We look at 13 crystals of four elements. The table gives their band gap on the k-point mesh and maximum atomic spin moment. The values were calculated in VASP with PBE+U. Gaps under 0.1 eV are given as zero.

```
crystal,structure,gap on the k-point mesh (eV),max. spin moment of an atom (μB)
K2MnCoF6,P2_1/m,3.33,4.7
Li4MnTeO6,C2,1.66,4.6
Mn3Cr2InO9,P6_3cm,0.00,3.9
Hf2FeAgF11,C2/m,3.38,3.8
Li2FeAs2O7,P-1,2.27,3.8
Zn7Fe2CoO10,P1,0.19,3.7
Li2NbCr3O8,Cc,2.28,2.9
Y2CrCoO6,P2_1/c,1.08,2.9
Zr2CoAgF11,P-1,2.33,2.8
Cs2Cr2Sb2O7,C2/m,1.56,2.8
Sr2CoIrO6,P-1,0.20,2.7
Na2GaNiF7,Imma,4.66,1.8
CaV2Bi2O9,Aea2,2.05,0.0
```

K2MnCoF6 has the largest maximum atomic spin moment in the table, 4.7 μB. The smallest maximum atomic spin moment belongs to CaV2Bi2O9, with 0.0 μB. Sort the crystals by maximum atomic spin moment. The band gap on the k-point mesh then rises and falls without a clear trend. 3 crystals in the table contain manganese. Their mean maximum atomic spin moment is 4.4 μB. The other crystals have a mean maximum atomic spin moment of 2.7 μB.